### Mean nearest-neighbour distance and density across crystals of two elements

This table gives calculated mean nearest-neighbour distance and density for 10 crystals of two elements. The calculations used PET-OMat-S and were run in UPET. Unlike the other columns, the mean atomic mass needs no calculation. The formula gives it.

| crystal | structure | mean nearest-neighbour distance (Å) | density (g/cm³) | mean atomic mass (u) |
|---|---|---|---|---|
| InI | Cmcm | 3.28 | 5.138 | 120.86 |
| LuMg | CsCl type | 3.23 | 6.393 | 99.64 |
| AlTe | rock salt | 2.93 | 5.106 | 77.29 |
| Ta3Al5 | Pmmm | 2.75 | 8.583 | 84.72 |
| InBr3 | R-3c | 2.74 | 4.681 | 88.63 |
| MnIn4 | Im-3m | 2.68 | 7.203 | 102.84 |
| MnZn3 | P-6m2 | 2.67 | 7.274 | 62.77 |
| Co7W | Pmm2 | 2.47 | 10.838 | 74.55 |
| CoRu3 | Immm | 2.46 | 11.273 | 90.54 |
| Cr5Co | Cmmm | 2.45 | 7.704 | 53.15 |

CoRu3 has the highest density in the table, at 11.273 g/cm³. InBr3 has the lowest density, at 4.681 g/cm³. On the whole, the mean nearest-neighbour distance drops as the density rises, though not in every case. LuMg and InBr3 run the other way. The density of LuMg, at 6.393 g/cm³, is higher than the 4.681 g/cm³ of InBr3, yet the mean nearest-neighbour distance of LuMg is larger, at 3.23 Å against 2.74 Å. Crystals that contain cobalt (3 of them) average 9.938 g/cm³ in density, against 6.340 g/cm³ for the remainder.